Each of the 7 sheets that contain iodine in the table was calculated with r2SCAN+rVV10 in the unnamed code, and the table gives the resulting energy above the bulk, band gap and mean nearest-neighbour distance.

\begin{tabular}{lrrrr}
\hline
crystal & form & energy above the bulk (J/m²) & band gap (eV) & mean nearest-neighbour distance (Å) \\
\hline
PbI2 & single layer & 0.2 & 3.0 & 3.2376 \\
GeSnI2Br2 & 2 layers & 0.2 & 1.9 & 2.9216 \\
Y2GeI2 & 2 layers & 0.2 & 0.4 & 2.9930 \\
NiIClO8 & single layer & 0.2 & 2.1 & 1.6444 \\
NbI2O & 2 layers & 0.3 & 1.1 & 2.3349 \\
LaBiI2O2 & 3 layers & 0.3 & 0.8 & 2.7186 \\
WPI & 3 layers & 1.1 & 0.0 & 2.5604 \\
\hline
\end{tabular}

Crystals with a larger band gap tend to have a lower energy above the bulk, though not in every case. The tendency does not hold for NbI2O and Y2GeI2. Although the band gap of NbI2O is larger (1.1 eV compared with 0.4 eV), its energy above the bulk of 0.3 J/m² is higher than the 0.2 J/m² of Y2GeI2.